Point defects in crystals that contain fluorine: gap between filled and empty levels, outward shift of the neighbours and defect formation energy

Values of gap between filled and empty levels, outward shift of the neighbours and defect formation energy for 8 point defects in crystals that contain fluorine are given below. They were computed with Quantum ESPRESSO using PBE.

| crystal | crystal structure | defect | gap between filled and empty levels (eV) | mean outward shift of neighbours (Å) | defect formation energy (eV) |
|---|---|---|---|---|---|
| CsCaF3 | cubic perovskite | Ca-on-Cs antisite, cell of 35 atoms | 0.25 | 0.0 | 1.45 |
| CsCdF3 | cubic perovskite | Cs vacancy, cell of 39 atoms | 0.00 | 0.1 | 5.74 |
| Na2LiF3 | P-3m1 | F vacancy (next to 3 Li and 3 Na), cell of 23 atoms | 0.00 | 0.1 | 6.75 |
| CaAlF5 | C2/c | Al vacancy, cell of 27 atoms | 0.03 | 0.1 | 16.66 |
| CdF2 | fluorite | Cd vacancy, cell of 23 atoms | 0.00 | 0.2 | 1.41 |
| BaSrF4 | R-3m | Sr vacancy, cell of 23 atoms | 0.00 | 0.3 | 13.36 |
| CrF3 | R-3c | F vacancy, cell of 31 atoms | 0.00 | 0.0 | 4.48 |
| KAuF4 | I4/mcm | Au-on-K antisite, cell of 24 atoms | 1.25 | -0.1 | 6.03 |

Of all entries, the Sr vacancy in BaSrF4 has the largest outward shift of the neighbours, at 0.3 Å, and the Au-on-K antisite in KAuF4 the smallest, at -0.1 Å. Crystals with a larger outward shift of the neighbours tend to have a smaller gap between filled and empty levels. One exception: outward shift of the neighbours is 0.1 Å for the Al vacancy in CaAlF5 and 0.0 Å for the F vacancy in CrF3, while gap between filled and empty levels is 0.03 eV for the Al vacancy in CaAlF5 and 0.00 eV for the F vacancy in CrF3, so the gap between filled and empty levels of the Al vacancy in CaAlF5 is larger despite its larger outward shift of the neighbours.